Tabulated effective hole mass, elastic constant C12, Young's modulus and Debye temperature for crystals of three elements

The effective hole mass, elastic constant C12, Young's modulus and Debye temperature of 8 crystals of three elements were calculated with PBEsol by means of the unnamed code. The values are reported in the table below.

| crystal | hole mass (mₑ) | C12 (GPa) | Young's modulus (GPa) | elastic Debye temperature (K) |
|---|---|---|---|---|
| Ga3In2N5 (I-4m2) | 0.171 | 60.91 | 203 | 489.9 |
| Al5InP6 (P3m1) | 0.388 | 58.56 | 106 | 457.6 |
| Zn5Cd2Te7 (R3m) | 0.227 | 34.55 | 52 | 200.2 |
| Hf3Si3N8 (R3) | 1.548 | 116.88 | 190 | 459.0 |
| MgNiO3 (R-3) | 4.423 | 136.46 | 232 | 693.3 |
| LiSbSe2 (R-3m) | 0.700 | 26.94 | 66 | 261.2 |
| AlGa3O6 (R3) | 1.457 | 172.81 | 277 | 672.5 |
| AgAu3O2 (R-3m) | 0.294 | 63.87 | 30 | 123.3 |

At one end of the range lies MgNiO3, with a Debye temperature of 693.3 K, and at the other end lies AgAu3O2, with a Debye temperature of 123.3 K. Crystals with a higher Young's modulus tend to have a higher Debye temperature as well. An exception is provided by AlGa3O6 and MgNiO3. The Young's modulus is higher for AlGa3O6, at 277 GPa compared with 232 GPa, yet the Debye temperature of AlGa3O6 is lower, at 672.5 K compared with 693.3 K.